## Calculated volume per atom and density of crystals of two elements

With PET-OMAD-S in UPET 0.3.1, the volume per atom and density were calculated for 16 crystals of two elements, and the table collects the results. Unlike the other columns, the mean atomic mass is fixed by the formula alone.

| crystal | structure | volume per atom (Å³) | density (g/cm³) | mean atomic mass (u) |
|---|---|---|---|---|
| VSn2 | Fddd | 19.6 | 8.14 | 96 |
| AuF | rock salt | 15.1 | 11.91 | 108 |
| TiCu2 | Cmcm | 12.8 | 7.54 | 58 |
| Si2Ge3 | R3m | 21.5 | 4.22 | 55 |
| Au2Ge | cubic Laves | 18.9 | 13.69 | 156 |
| GeC | Cm | 12.3 | 5.71 | 42 |
| TiNb | CsCl type | 16.8 | 6.97 | 70 |
| Ge5Pb3 | Cm | 27.8 | 7.34 | 123 |
| Ge3N4 | P31c | 12.4 | 5.22 | 39 |
| CaLa | CsCl type | 37.4 | 3.98 | 89 |
| SiO2 | P6_3/mmc | 17.1 | 1.94 | 20 |
| TaGe | zinc blende | 24.1 | 8.75 | 127 |
| SiGe7 | P-4m2 | 22.4 | 4.98 | 67 |
| GaH3 | Fd-3m | 12.6 | 2.40 | 18 |
| HgS | rock salt | 20.2 | 9.56 | 116 |
| CoGe | C2/m | 12.8 | 8.55 | 66 |

Crystals with a higher mean atomic mass tend to have a higher density as well. An exception is CaLa: its mean atomic mass is higher than that of TiCu2 (89 u against 58 u), yet its density is lower (3.98 g/cm³ against 7.54 g/cm³).

CaLa is less dense than TiCu2 despite its heavier atoms, because they take up more room: 37.4 Å³ per atom against 12.8 Å³. As density is mean atomic mass over volume per atom, this accounts for the difference. The density of Au2Ge, 13.69 g/cm³, is the highest in the table, and that of SiO2, 1.94 g/cm³, is the lowest.